**Computed surface energy, work function and mean nearest-neighbour distance for a set of films with (100) faces**

The table below lists the surface energy, work function and mean nearest-neighbour distance of 11 films with (100) faces, calculated with PBEsol in the unnamed code.

| crystal | crystal structure | film | surface energy (J/m²) | work function (eV) | mean nearest-neighbour distance (Å) |
|---|---|---|---|---|---|
| ZrTi5N6(100) | C2/m | 12.8 Å | 1.74 | 3.05 | 2.075 |
| NbSiAs(100) | P4/nmm | 10.4 Å | 2.09 | 4.52 | 2.564 |
| Th2Ga(100) | I4/mcm | 11.2 Å | 1.64 | 3.05 | 3.026 |
| Ti2N(100) | I4_1/amd | 6.2 Å | 2.08 | 3.25 | 2.008 |
| MgNb2S4(100) | Pnnm | 11.5 Å | 1.66 | 4.60 | 2.448 |
| InAu3Sb2(100) | I4/mmm | 7.9 Å | 0.76 | 4.67 | 2.764 |
| WSiO4(100) | Cmmm | 12.7 Å | 1.38 | 5.31 | 1.818 |
| PdPtSn8(100) | C222 | 9.6 Å | 0.89 | 4.32 | 2.686 |
| TiSiGe(100) | C2/c | 6.4 Å | 1.84 | 4.32 | 2.553 |
| MgPd2Pt5(100) | I4/mmm | 9.7 Å | 2.15 | 5.24 | 2.703 |
| Sc2AlSi2(100) | P4/mbm | 9.8 Å | 1.66 | 3.56 | 2.543 |

No clear relation between surface energy and work function is apparent in this table. Of the crystals in the table, 3 contain titanium. Their work function averages 3.54 eV, against 4.41 eV for the others.